These 13 crystals that contain silicon are listed with their volume per atom, density of states near the Fermi level and density, which we calculated with PBE in SIESTA. The mean atomic mass column comes from the formula alone, not from the calculations. The volumes come from PBE, which usually puts them slightly above measured values. As a result, densities are slightly too low. Calculations like these do not tell us whether all of these crystals can actually be made. Some of them exist only on paper.

| crystal | volume per atom (Å³) | DOS within 0.2 eV of the Fermi level (states/eV per atom) | density (g/cm³) | mean atomic mass (u) |
|---|---|---|---|---|
| Zr2TiNiSi4 (Pm) | 15.694 | 0.5 | 5.308 | 50.2 |
| LaRe2SiC (Cmcm) | 16.664 | 0.5 | 10.990 | 110.3 |
| LaAg3Si2 (P6/mmm) | 20.299 | 0.5 | 7.072 | 86.4 |
| Co3PdSi2Ge2 (Pm) | 13.439 | 0.4 | 7.485 | 60.6 |
| Ti3SiO4 (Imm2) | 10.686 | 0.4 | 4.578 | 29.5 |
| LaRhSi3 (I4mm) | 18.283 | 0.4 | 5.923 | 65.2 |
| TaSi2 (P6_422) | 14.719 | 0.4 | 8.917 | 79.0 |
| LiLaSi3 (I4mm) | 19.024 | 0.4 | 4.017 | 46.0 |
| HfWSi4 (Cmmm) | 14.902 | 0.3 | 8.815 | 79.1 |
| CoNiSi2Ge2 (R3m) | 14.437 | 0.3 | 6.116 | 53.2 |
| PdPt2IrSi4 (Pm) | 15.092 | 0.2 | 11.018 | 100.1 |
| WSi3C4 (P3m1) | 11.289 | 0.2 | 5.813 | 39.5 |
| NaAlSi (P4/nmm) | 21.007 | 0.1 | 2.057 | 26.0 |

Crystals with a higher density tend to have a higher mean atomic mass as well, though not in every case. Compare TaSi2 and LaAg3Si2. The density of TaSi2 is higher (8.917 g/cm³ against 7.072 g/cm³), but its mean atomic mass is lower (79.0 u against 86.4 u). Compared with TaSi2, LaAg3Si2 has heavier atoms but a lower density. Each atom in LaAg3Si2 takes up 20.299 Å³, against 14.719 Å³ in TaSi2. With density equal to mean atomic mass over volume per atom, the larger volume explains the result. The highest density belongs to PdPt2IrSi4, at 11.018 g/cm³, and the lowest density to NaAlSi, at 2.057 g/cm³.